Below are 14 films with (11-20) faces. For each one, GPAW 26.7.0 calculations at the PBEsol level give the minimum direct gap, mean nearest-neighbour distance and ionisation energy shown.

```
crystal          crystal structure    film  minimum direct gap (eV)  mean nearest-neighbour distance (Å)  ionisation energy (eV)
HgCdSe2(11-20)                P3m1   4.3 Å                      1.8                                 2.56                   5.673
Na3LiS4(11-20)               P-6m2   6.5 Å                      1.2                                 2.40                   4.165
ZnCdSeS(11-20)                P3m1   8.0 Å                      1.9                                 2.37                   5.885
GaCuTeS(11-20)                 R3m   6.0 Å                      0.3                                 2.32                   4.952
AlBP2(11-20)                  P3m1   7.0 Å                      1.1                                 2.04                   5.244
AlInSe3(11-20)                 R3c  13.3 Å                      0.9                                 2.50                   5.928
LiBC(11-20)               P6_3/mmc   8.2 Å                      1.3                                 1.75                   4.621
Al2InP3(11-20)                P3m1   7.9 Å                      1.5                                 2.37                   5.613
CdPbTe2(11-20)                R-3m   4.4 Å                      1.4                                 2.82                   4.919
AlGa3Sb4(11-20)               P3m1   6.5 Å                      0.5                                 2.64                   4.992
Ga3AlAs4(11-20)               P3m1  10.0 Å                      1.4                                 2.44                   5.213
KBiS2(11-20)                  R-3m  12.3 Å                      1.8                                 2.74                   4.464
CdPbSeS(11-20)                 R3m   8.2 Å                      1.6                                 2.60                   4.882
AlInBiP(11-20)                 R3m   4.3 Å                      1.6                                 2.46                   5.039
```

The ionisation energy ranges from 4.165 eV for Na3LiS4(11-20) up to 5.928 eV for AlInSe3(11-20). If you sort by mean nearest-neighbour distance, the ionisation energies come out with no clear pattern. If you average the ionisation energy over the 4 crystals that contain selenium, you get 5.592 eV. For the remaining crystals you get 4.922 eV.